Results for crystals that contain copper: Poisson's ratio, formation energy and elastic constant C12

This table gives the Poisson's ratio, formation energy and elastic constant C12 for 6 crystals that contain copper. The values come from calculations with PBEsol, done in VASP 6.6.1.

```
crystal      structure  Poisson's ratio  formation energy (eV/atom)  C12 (GPa)
InCuO           P4_322           0.4693                      -0.454         53
NiCu2         fluorite           0.4742                       0.492        134
AlCuRu    half-Heusler           0.4546                       0.253        152
InCuPt2         P4/mmm           0.3407                      -0.369        162
Ti3Co4Cu          R-3m           0.4082                      -0.363        172
Cu5W            P6_322           0.3773                       0.339        179
```

The elastic constant C12 and the Poisson's ratio tend to move in opposite directions. Where the elastic constant C12 is higher, the Poisson's ratio is mostly lower. The tendency fails for NiCu2 and InCuO. Of the two, NiCu2 has the higher elastic constant C12, with 134 GPa against 53 GPa. But the Poisson's ratio of NiCu2 is higher: 0.4742 against 0.4693. The elastic constant C12 ranges from 53 GPa for InCuO to 179 GPa for Cu5W.